**Calculated distance to the site's neighbours and change in volume per atom, point defects in crystals that contain hafnium**

We calculate distance to the site's neighbours and change in volume per atom for 12 point defects in crystals that contain hafnium with PBE+D3(BJ), running the unnamed code, and list the results below.

```json
[
  {"crystal": "Hf2Sn2Se3S5", "crystal structure": "Cm", "defect": "N-doped, cell of 24 atoms", "mean distance to neighbours (Å)": 2.06, "change in volume (%)": -3.131},
  {"crystal": "HfTiSe2S2", "crystal structure": "P2/m", "defect": "25% As", "mean distance to neighbours (Å)": 2.63, "change in volume (%)": -2.660},
  {"crystal": "HfSnS4", "crystal structure": "P-3m1", "defect": "V-doped, cell of 24 atoms", "mean distance to neighbours (Å)": 2.41, "change in volume (%)": -2.995},
  {"crystal": "HfSe2", "crystal structure": "CdI2 type", "defect": "Nb-doped, cell of 27 atoms", "mean distance to neighbours (Å)": 2.62, "change in volume (%)": -2.419},
  {"crystal": "ZrHf2Se5S", "crystal structure": "P3m1", "defect": "Nb-doped, cell of 63 atoms", "mean distance to neighbours (Å)": 2.62, "change in volume (%)": -0.830},
  {"crystal": "ZrHfTe2S2", "crystal structure": "P3m1", "defect": "12.5% I", "mean distance to neighbours (Å)": 2.94, "change in volume (%)": 0.231},
  {"crystal": "Hf3Se5S", "crystal structure": "P3m1", "defect": "Br-doped, cell of 36 atoms", "mean distance to neighbours (Å)": 2.78, "change in volume (%)": -0.157},
  {"crystal": "HfSeS", "crystal structure": "Cm", "defect": "11.1% Sb", "mean distance to neighbours (Å)": 2.88, "change in volume (%)": -0.038},
  {"crystal": "Hf2TeSe2S", "crystal structure": "P3m1", "defect": "12.5% I", "mean distance to neighbours (Å)": 2.92, "change in volume (%)": 1.808},
  {"crystal": "HfTiCl8", "crystal structure": "P2", "defect": "V-doped, cell of 40 atoms", "mean distance to neighbours (Å)": 2.34, "change in volume (%)": -0.466},
  {"crystal": "Hf2TiSe6", "crystal structure": "P-3m1", "defect": "Nb-doped, cell of 36 atoms", "mean distance to neighbours (Å)": 2.61, "change in volume (%)": 0.189},
  {"crystal": "Hf2Te2SeS", "crystal structure": "Cm", "defect": "Br-doped, cell of 24 atoms", "mean distance to neighbours (Å)": 2.78, "change in volume (%)": 0.656}
]
```

We see a general tendency for a larger distance to the site's neighbours to go with a larger change in volume per atom. Compare HfTiSe2S2 with 25% As with V-doped HfTiCl8: the distance to the site's neighbours of HfTiSe2S2 with 25% As is larger (2.63 Å against 2.34 Å), and still its change in volume per atom is smaller, at -2.660 % against -0.466 %.